**Computed elastic constant C12, lattice parameter a and transverse speed of sound for a set of crystals with the zinc-blende structure**

For 11 crystals with the zinc-blende structure, the elastic constant C12, lattice parameter a and transverse speed of sound were computed with MACE-MPA-0 using MACE 0.3.16, and the results are collected in the following table.

```json
[
  {"crystal": "CuBr", "C12 (GPa)": 33.60, "a (Å)": 5.747, "transverse speed of sound (km/s)": 1.5},
  {"crystal": "CdSe", "C12 (GPa)": 34.29, "a (Å)": 6.235, "transverse speed of sound (km/s)": 1.5},
  {"crystal": "CdO", "C12 (GPa)": 83.82, "a (Å)": 5.150, "transverse speed of sound (km/s)": 1.7},
  {"crystal": "MgTe", "C12 (GPa)": 31.48, "a (Å)": 6.489, "transverse speed of sound (km/s)": 1.8},
  {"crystal": "ZnTe", "C12 (GPa)": 37.95, "a (Å)": 6.205, "transverse speed of sound (km/s)": 2.0},
  {"crystal": "ZnSe", "C12 (GPa)": 47.25, "a (Å)": 5.748, "transverse speed of sound (km/s)": 2.3},
  {"crystal": "MgSe", "C12 (GPa)": 42.09, "a (Å)": 6.007, "transverse speed of sound (km/s)": 2.5},
  {"crystal": "ZnO", "C12 (GPa)": 115.25, "a (Å)": 4.632, "transverse speed of sound (km/s)": 2.8},
  {"crystal": "ZnS", "C12 (GPa)": 59.76, "a (Å)": 5.448, "transverse speed of sound (km/s)": 2.8},
  {"crystal": "ScN", "C12 (GPa)": 125.39, "a (Å)": 4.902, "transverse speed of sound (km/s)": 3.5},
  {"crystal": "AlN", "C12 (GPa)": 160.43, "a (Å)": 4.409, "transverse speed of sound (km/s)": 6.0}
]
```

A broad positive relation between elastic constant C12 and transverse speed of sound is observed: a higher elastic constant C12 mostly goes with a higher transverse speed of sound. This does not hold for CdO compared with MgSe. With a higher elastic constant C12, 83.82 GPa versus 42.09 GPa, CdO nonetheless has a lower transverse speed of sound, 1.7 km/s versus 2.5 km/s.